## Crystals with the half-Heusler structure: elastic constant C44, lattice parameter a and shear modulus

Below are elastic constant C44, lattice parameter a and shear modulus for 9 crystals with the half-Heusler structure, as obtained from calculations with PBE in the unnamed code.

\begin{tabular}{lrrr}
\hline
crystal & C44 (GPa) & a (Å) & shear modulus (GPa) \\
\hline
TaFeSb & 75.74 & 5.95 & 89.0 \\
MgAuSn & 30.91 & 6.51 & 26.8 \\
VCoSi & 112.46 & 5.42 & 105.6 \\
VRuSb & 43.90 & 6.04 & 47.3 \\
TiNiGe & 93.08 & 5.67 & 83.1 \\
TiNiSn & 65.59 & 5.95 & 68.0 \\
TiNiSi & 102.95 & 5.58 & 93.3 \\
ScAuSn & 54.37 & 6.51 & 43.7 \\
YPtSb & 47.85 & 6.62 & 47.0 \\
\hline
\end{tabular}

VCoSi has the highest elastic constant C44, at 112.46 GPa. MgAuSn has the lowest, at 30.91 GPa. Where the shear modulus is higher, the elastic constant C44 is usually higher too.

The tendency does not hold for VRuSb compared with ScAuSn. With shear modulus values of 47.3 GPa and 43.7 GPa, their elastic constants C44 are 43.90 GPa and 54.37 GPa, so the elastic constant C44 of VRuSb is lower. Along the series TiNiSi 102.95 GPa, TiNiGe 93.08 GPa, TiNiSn 65.59 GPa, where one element moves down its group, the elastic constant C44 falls at each step. Of the crystals listed, 3 contain tin. Their mean elastic constant C44 is 50.29 GPa, against 79.33 GPa for the others.